Change in volume per atom and substitution energy in a set of silicon-doped crystals

Below are the change in volume per atom and substitution energy of 7 silicon-doped crystals. We calculated them with PBEsol, using the unnamed code.

| crystal | crystal structure | defect | change in volume (%) | substitution energy (eV) |
|---|---|---|---|---|
| Ta2GaC | P6_3/mmc | Si-doped, cell of 32 atoms | 3.1 | 3.925 |
| MgAlInSe4 | I-4 | Si-doped, cell of 56 atoms | 0.8 | 2.268 |
| Al2In5P7 | R3m | Si-doped, cell of 42 atoms | -0.2 | 1.722 |
| AlCu | C2/m | Si-doped, cell of 30 atoms | -0.5 | 0.508 |
| TaGe2 | P6_222 | Si-doped, cell of 27 atoms | -0.5 | -0.295 |
| MnRhSb | half-Heusler | Si-doped, cell of 24 atoms | -2.3 | 0.146 |
| ScAl2N3 | P6_3mc | Si-doped, cell of 36 atoms | -2.5 | 1.485 |

Compare the substitution energy with the change in volume per atom. In most cases the crystal whose substitution energy is higher also has the larger change in volume per atom. Compare Si-doped ScAl2N3 and Si-doped TaGe2. Si-doped ScAl2N3 has the higher substitution energy, 1.485 eV against -0.295 eV. But its change in volume per atom, -2.5 %, is smaller than the -0.5 % of Si-doped TaGe2. The defects are neutral. Their energies are for atoms exchanged with the pure elements.